**Calculated values: minimum direct gaps of crystals that contain sulfur**

For 14 crystals that contain sulfur, the minimum direct gaps given below were calculated with PBEsol+U using Quantum ESPRESSO. All structures had been relaxed with PBEsol prior to the calculations reported here. The mean atomic mass is not a calculated result but follows directly from the chemical formula.

| crystal | minimum direct gap (eV) | mean atomic mass (u) |
|---|---|---|
| ZnS (R3m) | 2.2 | 48.7 |
| ZnPbSeS (P3m1) | 1.5 | 95.9 |
| Cd2SeS (P3m1) | 0.6 | 84.0 |
| Zn5SeS4 (R3m) | 1.7 | 53.4 |
| Ag2HgSiTe3S (Cm) | 0.3 | 107.4 |
| ZnCdSeS (P3m1) | 0.6 | 72.2 |
| MgZnSeS (P3m1) | 1.7 | 50.2 |
| ZnS (wurtzite) | 2.3 | 48.7 |
| Zn4TeS3 (P3m1) | 0.3 | 60.7 |
| CdZnS2 (P3m1) | 1.4 | 60.5 |
| CuCSN (R3m) | 2.9 | 30.4 |
| ZnS (zinc blende) | 2.2 | 48.7 |
| Zn2SeS (P3m1) | 1.5 | 60.4 |
| Li2HgSiTe3S (Cm) | 0.7 | 82.2 |

- The mean atomic mass hardly distinguishes Zn4TeS3 from Zn2SeS, at 60.7 u and 60.4 u, whereas the minimum direct gap differs clearly: 0.3 eV against 1.5 eV.
- In most pairs of crystals, the one whose mean atomic mass is higher has the smaller minimum direct gap.
- One departure from the trend concerns ZnPbSeS and Zn4TeS3. The mean atomic mass is 95.9 u for ZnPbSeS and 60.7 u for Zn4TeS3, while the minimum direct gap is 1.5 eV and 0.3 eV respectively, so the minimum direct gap of ZnPbSeS is larger.
- Averaged over the 3 crystals that contain tellurium, the minimum direct gap is 0.4 eV, compared with 1.7 eV for the remaining entries.